**Computed density, mean nearest-neighbour distance, density of states near the Fermi level and formation energy of crystals of space group P4/mmm**

The table lists the density, mean nearest-neighbour distance, density of states near the Fermi level and formation energy of 12 crystals of space group P4/mmm, calculated at the r2SCAN level with VASP.

| crystal | density (g/cm³) | mean nearest-neighbour distance (Å) | DOS within 0.2 eV of the Fermi level (states/eV per atom) | formation energy (eV/atom) |
|---|---|---|---|---|
| Cu2AuSn | 11.7 | 2.7795 | 0.3 | 0.04 |
| InAg6Sn | 9.8 | 2.9453 | 0.3 | 0.01 |
| CdPdO2 | 8.4 | 2.1448 | 0.3 | -0.70 |
| CsLaPb2O6 | 8.3 | 2.3070 | 0.2 | -1.79 |
| MgZnCu6 | 7.9 | 2.5663 | 0.3 | -0.05 |
| Al3Pt | 7.5 | 2.7076 | 0.3 | -0.50 |
| LaTiSeO2 | 6.1 | 2.2856 | 0.4 | -2.57 |
| TiTaAl5Co | 5.9 | 2.6669 | 0.5 | -0.24 |
| Li2GaPTe | 4.0 | 2.5745 | 0.2 | -0.54 |
| K2SnPbH6 | 4.0 | 2.3479 | 0.1 | 0.08 |
| Ca2Ti2O5 | 3.9 | 2.0954 | 0.3 | -3.18 |
| Al5Ni | 3.7 | 2.6351 | 0.3 | -0.22 |

Crystals with a larger mean nearest-neighbour distance tend to have a higher formation energy. One departure from the trend concerns Al3Pt and K2SnPbH6: the mean nearest-neighbour distance of Al3Pt is larger (2.7076 Å versus 2.3479 Å), yet its formation energy (-0.50 eV/atom) is lower than that of K2SnPbH6 (0.08 eV/atom). Of all entries, K2SnPbH6 shows the highest formation energy, 0.08 eV/atom, whereas the formation energy of Ca2Ti2O5, -3.18 eV/atom, is the lowest.